A table of minimum direct gaps for crystals that contain hafnium

For 8 crystals that contain hafnium, the minimum direct gaps were computed with G0W0@PBE in VASP 6.6.1, and the results appear in the table. The calculations started from structures that had already been relaxed with PBEsol. The column of mean atomic masses derived from the formulas, not from the calculations.

| crystal | mean atomic mass (u) | minimum direct gap (eV) |
|---|---|---|
| Hf2NiPtSn2 (R3m) | 141.4 | 1.4 |
| ZrHfS4 (I-4m2) | 66.3 | 1.4 |
| HfSnO4 (Pmmn) | 60.2 | 3.2 |
| ZrHfO4 (P2_1) | 55.6 | 5.4 |
| ZrHfO4 (Cmmm) | 55.6 | 5.3 |
| Na2HfMoO6 (R3) | 41.6 | 3.1 |
| HfTi3O8 (Cmmm) | 37.5 | 3.6 |
| Li2HfF6 (P-31m) | 34.0 | 11.8 |

Broadly, the crystals with the larger minimum direct gaps were those with the lower mean atomic masses. A counterexample came from ZrHfO4 (P2_1) and HfTi3O8: with 5.4 eV the minimum direct gap of ZrHfO4 (P2_1) was larger than the 3.6 eV of HfTi3O8, but its mean atomic mass of 55.6 u was higher than 37.5 u.